Computed minimum direct gaps across crystals that contain silicon

Calculations with B3LYP in VASP gave the minimum direct gaps shown here. The set covers 14 crystals that contain silicon. The crystal structures were relaxed beforehand with PBEsol. Mean atomic mass comes from the formula, not from the calculations.

| crystal | mean atomic mass (u) | minimum direct gap (eV) |
|---|---|---|
| TiSiC2 (P3m1) | 25 | 2.13 |
| Si3N4 (P31c) | 20 | 6.74 |
| SiGeO4 (P2_1) | 27 | 6.08 |
| SiGeP2O (Cc) | 36 | 2.57 |
| Si3Pb3N8 (R3) | 58 | 1.88 |
| SnSiO4 (Cmmm) | 35 | 4.31 |
| SiGe (P-3m1) | 50 | 1.84 |
| Si7Ge (R3m) | 34 | 2.51 |
| Si2CO6 (C222) | 18 | 8.18 |
| SiO2 (P3_121) | 20 | 8.15 |
| TiSi3O8 (Cmmm) | 22 | 3.86 |
| TiSiO4 (P2) | 23 | 5.96 |
| ZrSiC2 (P3m1) | 36 | 1.98 |
| SiO2 (I4_1/amd) | 20 | 9.03 |

The minimum direct gap is largest for SiO2 (I4_1/amd) and smallest for SiGe. The two values are 9.03 eV and 1.84 eV. A higher mean atomic mass usually goes with a smaller minimum direct gap in this table. Compare SiGeO4 and TiSi3O8. SiGeO4 has the higher mean atomic mass, 27 u against 22 u. Its minimum direct gap, 6.08 eV, is still larger than the 3.86 eV of TiSi3O8. Split the table by whether the crystals contain oxygen. The 8 that do have a mean minimum direct gap of 6.02 eV. The others have 2.85 eV.